# On the surface energy and work function of films that contain tellurium

We calculated the surface energy and work function of 16 films that contain tellurium with PBE, using Quantum ESPRESSO, and the results are given below.

```
crystal         crystal structure    film  surface energy (J/m²)  work function (eV)
B2Te5(100)                   I4/m   4.0 Å                   0.28               5.206
NbTe2(010)                   C2/m   5.4 Å                   0.48               5.122
Cd3TeS2(11-20)              P-3m1   6.0 Å                   0.51               4.936
ZrMoTe8(100)                 P422  19.7 Å                   0.19               4.833
GaIn2Te3(100)                Immm   4.3 Å                   0.22               4.705
MnTe2(001)                   Pa-3  10.1 Å                   0.32               4.679
TaNbTe8(100)                 P422  13.3 Å                   0.11               4.670
CoTe2(001)                   Pnnm   3.9 Å                   0.49               4.632
Sb2Te2Se(010)                  Cm   6.3 Å                   0.34               4.618
MnCrTe2(11-20)                R3m   4.4 Å                   0.27               4.553
PtTe(11-20)                  R-3m   4.0 Å                   0.75               4.511
Pd2TeSe(11-20)              P-6m2   4.1 Å                   0.38               4.496
CrGeTe2(100)                 Pnnm  13.6 Å                   0.30               4.450
HfSiTe(100)                P4/nmm   3.7 Å                   1.29               4.371
Sn3Te2(010)                P2_1/m   8.1 Å                   0.19               4.304
YTe(11-20)              NiAs type   8.5 Å                   0.69               3.162
```

For work function, the extremes were B2Te5(100) at 5.206 eV and YTe(11-20) at 3.162 eV. In this set, the surface energy did not follow the work function in any recognisable pattern. Although CrGeTe2(100) and HfSiTe(100) were nearly equal in work function (4.450 eV, 4.371 eV), the surface energy was 0.30 J/m² for CrGeTe2(100) and 1.29 J/m² for HfSiTe(100).